### Calculated defect formation energy, outward shift of the neighbours and maximum shift of a host atom of tantalum vacancies

The table lists the defect formation energy, outward shift of the neighbours and maximum shift of a host atom of 10 tantalum vacancies, calculated with MACE-MPA-0 in MACE.

| crystal | crystal structure | defect | defect formation energy (eV) | mean outward shift of neighbours (Å) | max. shift of a host atom (Å) |
|---|---|---|---|---|---|
| ZrTaB4 | P6/mmm | Ta vacancy, cell of 23 atoms | 3.433 | -0.020 | 0.023 |
| TaNbC2 | P-6m2 | Ta vacancy, cell of 35 atoms | 4.059 | 0.146 | 0.244 |
| Ta6AlSiC4 | P-6m2 | Ta vacancy (site 3 of 3), cell of 47 atoms | 4.296 | 0.061 | 0.087 |
| TaWMoN3 | Pmn2_1 | Ta vacancy, cell of 23 atoms | 1.381 | -0.018 | 0.070 |
| Ba2NaTa3O9 | P-3m1 | Ta vacancy (site 1 of 2), cell of 29 atoms | 3.541 | 0.165 | 0.737 |
| TaNb3N4 | C2 | Ta vacancy, cell of 31 atoms | 2.252 | 0.104 | 0.128 |
| TaSi2 | P6_222 | Ta vacancy, cell of 26 atoms | 3.399 | -0.046 | 0.122 |
| TiTaWC3 | Amm2 | Ta vacancy (site 1 of 2), cell of 23 atoms | 4.975 | 0.026 | 0.134 |
| Ta2Nb2C3 | R3m | Ta vacancy (3-fold site), cell of 27 atoms | 4.202 | -0.002 | 0.094 |
| K3Ta2NbO9 | P4/mmm | Ta vacancy, cell of 29 atoms | 16.848 | 0.061 | 0.112 |

Where the maximum shift of a host atom is larger, the outward shift of the neighbours is mostly larger too. The tendency fails for the Ta vacancy in TaSi2 and the Ta vacancy in Ta6AlSiC4. Although the Ta vacancy in TaSi2 has the larger maximum shift of a host atom (0.122 Å against 0.087 Å), its outward shift of the neighbours is smaller (-0.046 Å against 0.061 Å). The largest outward shift of the neighbours in the table belongs to the Ta vacancy in Ba2NaTa3O9 (0.165 Å), the smallest to the Ta vacancy in TaSi2 (-0.046 Å).

The defects are neutral, and their energies refer to atoms exchanged with the pure elements.